### Results for crystals of space group P3m1 (formation energy and density)

I calculated the formation energy and density of 12 crystals of space group P3m1 with rev-vdW-DF2, using VASP 6.6.1, and the values are collected in the table below.

| crystal | formation energy (eV/atom) | density (g/cm³) |
|---|---|---|
| AlAsPN | -0.417 | 3.4 |
| TaSi7Ge4C4 | 0.167 | 5.0 |
| Pb3As4P2Cl4 | -0.162 | 5.4 |
| ScGaGe2Te5 | -0.417 | 5.9 |
| La2AlAuSe5 | -1.120 | 6.0 |
| Ag2SnPbS5 | -0.260 | 6.2 |
| Zr4Te7Se | -0.835 | 6.2 |
| W2Sn3Se5S5 | -0.344 | 6.3 |
| ZrGe2PbTe5 | -0.376 | 6.6 |
| VMoTe2Se2 | -0.476 | 6.9 |
| Ge2Pb5C5 | 1.365 | 9.1 |
| Re2TeSe3 | 0.004 | 9.5 |

I get the highest density for Re2TeSe3 (9.5 g/cm³) and the lowest density for AlAsPN (3.4 g/cm³). In this table, formation energy does not follow density in any consistent direction.